### Crystals of two elements: calculated band gap and net spin moment per atom

For 8 crystals of two elements, the band gap and net spin moment per atom given below were obtained from HSE03 calculations performed with the unnamed code. The crystal structures had previously been relaxed with PBE. The mean atomic mass listed in the table follows from the composition and requires no calculation.

<table>
<tr><th>crystal</th><th>structure</th><th>band gap (eV)</th><th>mean atomic mass (u)</th><th>net moment per atom (μB)</th></tr>
<tr><td>Cr2S3</td><td>R-3</td><td>1.1</td><td>40.0</td><td>0.00</td></tr>
<tr><td>CoO</td><td>rock salt</td><td>0.0</td><td>37.5</td><td>1.50</td></tr>
<tr><td>NiO</td><td>NiAs type</td><td>4.0</td><td>37.3</td><td>0.00</td></tr>
<tr><td>FeO</td><td>rock salt</td><td>0.0</td><td>35.9</td><td>2.00</td></tr>
<tr><td>MnO</td><td>R-3m</td><td>2.7</td><td>35.5</td><td>0.00</td></tr>
<tr><td>FeF3</td><td>R-3c</td><td>5.1</td><td>28.2</td><td>0.00</td></tr>
<tr><td>VO2</td><td>P4_2/mnm</td><td>0.0</td><td>27.6</td><td>0.33</td></tr>
<tr><td>V6O13</td><td>C2/m</td><td>0.0</td><td>27.0</td><td>0.21</td></tr>
</table>

The data indicate an inverse tendency: where the band gap is larger, the net spin moment per atom is mostly smaller.